## Distance to the site's neighbours and gap between filled and empty levels computed for a set of point defects in crystals that contain strontium

We calculated distance to the site's neighbours and gap between filled and empty levels for 9 point defects in crystals that contain strontium. All values come from PBEsol calculations carried out in VASP 6.6.1.

| crystal | crystal structure | defect | mean distance to neighbours (Å) | gap between filled and empty levels (eV) |
|---|---|---|---|---|
| SrBi2O6 | P-31m | Cl-doped, cell of 27 atoms | 2.703 | 0.0 |
| SrTiO3 | P4mm | Ni-doped, cell of 30 atoms | 1.889 | 0.5 |
| Sr2IN | R-3m | O-doped, cell of 28 atoms | 2.667 | 0.0 |
| SrCd2As2 | P-3m1 | Ba-doped, cell of 30 atoms | 3.212 | 0.2 |
| SrSnO3 | Imma | 16.7% Cl | 2.677 | 0.0 |
| Sr4As2O | I4/mmm | Sb-doped, cell of 35 atoms | 3.422 | 1.1 |
| SrCaOsH6 | F-43m | Ru-doped, cell of 36 atoms | 1.711 | 2.4 |
| SrH2 | Pnma | Ca-doped, cell of 24 atoms | 2.479 | 2.9 |
| SrHfO3 | I4/mcm | P-doped, cell of 30 atoms | 2.470 | 0.0 |

Although the distance to the site's neighbours of Ca-doped SrH2 (2.479 Å) is close to that of P-doped SrHfO3 (2.470 Å), the two differ noticeably in gap between filled and empty levels, with 2.9 eV against 0.0 eV. In this table, distance to the site's neighbours and gap between filled and empty levels show no clear relation to each other. Averaged over the 5 crystals that contain oxygen, the gap between filled and empty levels is 0.3 eV, while the remaining crystals average 1.4 eV.